The table lists the gap between filled and empty levels and maximum atomic spin moment of 7 point defects in crystals that contain oxygen, calculated with PBEsol in VASP 6.6.1.

```
crystal	crystal structure	defect	gap between filled and empty levels (eV)	max. spin moment of an atom (μB)
TiO2	I4_1/amd	In-doped, +2.4% biaxial strain in the (001) plane, cell of 24 atoms	0.00	0.066
ScGa2InO6	R3	12.5% Zn	0.00	0.107
CeO2	fluorite	Cu interstitial, cell of 25 atoms	0.00	0.160
HfTiO4	P2/c	25% Bi	0.04	0.193
Ta2O5	C2/m	5% P	0.46	0.336
Al2O3	R-3c	16.7% P	0.35	0.344
SnSe2O6	P2_1/c	8.33% N	0.71	0.552
```

A larger maximum atomic spin moment mostly goes with a larger gap between filled and empty levels in these crystals. A deviation: Al2O3 with 16.7% P has maximum atomic spin moment 0.344 μB and gap between filled and empty levels 0.35 eV, while Ta2O5 with 5% P has maximum atomic spin moment 0.336 μB and gap between filled and empty levels 0.46 eV. Although the maximum atomic spin moment of Al2O3 with 16.7% P is larger, its gap between filled and empty levels is smaller.